## Electron affinity, surface energy, minimum direct gap and ionisation energy across a set of films with (11-20) faces

The table below lists the electron affinity, surface energy, minimum direct gap and ionisation energy of 8 films with (11-20) faces. All values were calculated with PBE in VASP 6.6.1.

```
crystal           crystal structure    film  electron affinity (eV)  surface energy (J/m²)  minimum direct gap (eV)  ionisation energy (eV)
Pb5SeS4(11-20)                 R-3m   4.3 Å                    3.07                    0.2                    1.739                   4.805
Na6BiSb(11-20)                P-6m2   5.4 Å                    2.56                    0.3                    0.400                   2.964
Na3Li3Bi2(11-20)              P-6m2   5.2 Å                    2.65                    0.3                    0.411                   3.057
ZnCdSe2(11-20)                  R3m   6.3 Å                    4.05                    0.3                    1.631                   5.681
Cd4SeS3(11-20)                 P3m1  10.6 Å                    4.36                    0.3                    1.558                   5.914
InSb(11-20)                wurtzite  11.7 Å                    4.01                    0.3                    0.680                   4.678
SrPbTe2(11-20)                 R-3m   7.1 Å                    3.49                    0.5                    0.587                   4.077
TiZnO3(11-20)                   R3c  10.3 Å                    4.68                    1.0                    2.155                   6.840
```

The electron affinity and the ionisation energy tend to go together here. In most cases, a crystal whose electron affinity is larger also has an ionisation energy that is higher, although there can be exceptions. One exception is given by InSb(11-20) and Pb5SeS4(11-20), with values of electron affinity of 4.01 eV and 3.07 eV and values of ionisation energy of 4.678 eV and 4.805 eV. Here the crystal with the larger electron affinity, InSb(11-20), has the lower ionisation energy.